**A survey of crystals that contain tellurium: computed volume per atom and density**

The following table reports calculated values of the volume per atom and density for 14 crystals that contain tellurium, obtained at the PBE level in VASP. Only the mean atomic mass is independent of the calculations, being determined by the formula alone.

| crystal | structure | volume per atom (Å³) | mean atomic mass (u) | density (g/cm³) |
|---|---|---|---|---|
| Si3Sb2Te | P-6m2 | 21.2 | 76 | 5.9 |
| In2SnTe2 | P6mm | 32.2 | 121 | 6.2 |
| Cd3Te2Se | P3m1 | 34.1 | 112 | 5.5 |
| P2Te | P1 | 32.4 | 63 | 3.2 |
| Zr2NbTe4 | P-4m2 | 26.0 | 112 | 7.2 |
| Hf2W2TeS | P-3m1 | 19.6 | 147 | 12.5 |
| GeSb2Te4 | P1 | 36.6 | 118 | 5.3 |
| Sc3Te2 | P4/mmm | 27.7 | 78 | 4.7 |
| Sc3Te2 | P6/mmm | 35.0 | 78 | 3.7 |
| AsTe2 | CdI2 type | 28.4 | 110 | 6.4 |
| Mg5CdTe6 | P-4m2 | 34.8 | 83 | 4.0 |
| HfMoTe5 | P3m1 | 28.1 | 130 | 7.7 |
| Na3TlTe2 | R3m | 34.9 | 88 | 4.2 |
| In3SbTe2 | P-3m1 | 30.2 | 120 | 6.6 |

The highest density in the set belongs to Hf2W2TeS (12.5 g/cm³), and the lowest to P2Te (3.2 g/cm³). On the whole, the mean atomic mass and the density rise together: where the mean atomic mass is higher, the density is usually higher too.

One departure from the trend concerns Na3TlTe2 and Si3Sb2Te. Although the mean atomic mass of Na3TlTe2 is higher, at 88 u compared with 76 u, its density is lower, 4.2 g/cm³ against 5.9 g/cm³. Since density is the mean atomic mass divided by the volume per atom, the lower density of Na3TlTe2 relative to Si3Sb2Te despite its heavier atoms is accounted for by their larger volume per atom, 34.9 Å³ against 21.2 Å³.

The volumes reported here come from PBE, which usually gives values slightly larger than measured and therefore densities that are slightly too low.